# Table of gap between filled and empty levels and maximum atomic spin moment for point defects in crystals that contain oxygen

For 16 point defects in crystals that contain oxygen, the table gives gap between filled and empty levels and maximum atomic spin moment as calculated with r2SCAN in the unnamed code.

\begin{tabular}{lrrrr}
\hline
crystal & crystal structure & defect & gap between filled and empty levels (eV) & max. spin moment of an atom (μB) \\
\hline
Mg6NiO8 & Fm-3m & Mg vacancy, cell of 29 atoms & 0.00 & 0.291 \\
ScNbO4 & P2/c & Ge-doped, cell of 48 atoms & 0.07 & 0.329 \\
MgSiO3 & R-3 & Au-doped, cell of 70 atoms & 0.00 & 0.455 \\
Ba2LaRuO6 & P-1 & S-doped, cell of 40 atoms & 0.92 & 1.792 \\
MgZnO2 & C2/m & Zn vacancy, cell of 47 atoms & 0.00 & 0.144 \\
ZrO2 & rutile & N-doped, cell of 24 atoms & 1.45 & 0.657 \\
BiFeO3 & R3c & Fe vacancy, cell of 29 atoms & 0.00 & 3.748 \\
Na3InP2O8 & C2/m & Sn-doped, cell of 56 atoms & 1.03 & 0.701 \\
KTaO3 & cubic perovskite & 4.17\% N & 0.00 & 0.599 \\
CdSnO3 & R3c & F interstitial, cell of 41 atoms & 0.23 & 0.325 \\
ScHfTaO6 & P4\_2nm & Hf vacancy, cell of 35 atoms & 0.69 & 1.056 \\
Tl2O & – & 25\% N, sheet & 0.05 & 0.646 \\
AlHO2 & Pa-3 & P-doped, cell of 32 atoms & 1.53 & 0.184 \\
SiSn6O8 & F-43m & Bi-doped, cell of 60 atoms & 0.00 & 0.014 \\
WO3 & P6/mmm & Mn-doped, cell of 24 atoms & 0.00 & 2.324 \\
SiO2 & P3\_221 & Mg-doped, cell of 27 atoms & 0.96 & 0.404 \\
\hline
\end{tabular}

The mean gap between filled and empty levels is 0.00 eV among the 3 crystals that contain magnesium and 0.53 eV among the rest. No clear link between gap between filled and empty levels and maximum atomic spin moment appears in these data.